### Films that contain silicon: minimum direct gap and ionisation energy

Each of the 8 films that contain silicon in the table has its minimum direct gap and ionisation energy listed, as calculated with rev-vdW-DF2 in CP2K 2026.2. These calculations start from structures that had already been relaxed with PBEsol.

| crystal | crystal structure | film | minimum direct gap (eV) | ionisation energy (eV) |
|---|---|---|---|---|
| HfNiSi(110) | half-Heusler | 4.0 Å | 0.24 | 4.14 |
| SiGe(100) | Iba2 | 6.8 Å, H-capped | 0.88 | 4.39 |
| SiGe3Sn2(11-20) | P3m1 | 8.4 Å, H-capped | 1.24 | 4.69 |
| Si3N4(0001) | P6_3/m | 4.4 Å | 1.35 | 5.97 |
| MgSiN2(110) | I-42d | 4.9 Å | 2.14 | 5.26 |
| SiC(10-10) | wurtzite | 8.0 Å, H-capped | 3.33 | 5.17 |
| Y2Si2O7(010) | P2_1/c | 5.4 Å | 3.64 | 6.50 |
| SiO2(001) | P4_12_12 | 8.8 Å | 4.01 | 8.26 |

The ionisation energy ranges from 4.14 eV for HfNiSi(110) up to 8.26 eV for SiO2(001). Crystals with a higher ionisation energy mostly have a larger minimum direct gap as well. An exception appears with Si3N4(0001) (ionisation energy 5.97 eV, minimum direct gap 1.35 eV) and SiC(10-10) (ionisation energy 5.17 eV, minimum direct gap 3.33 eV): the crystal with the higher ionisation energy, Si3N4(0001), has the smaller minimum direct gap.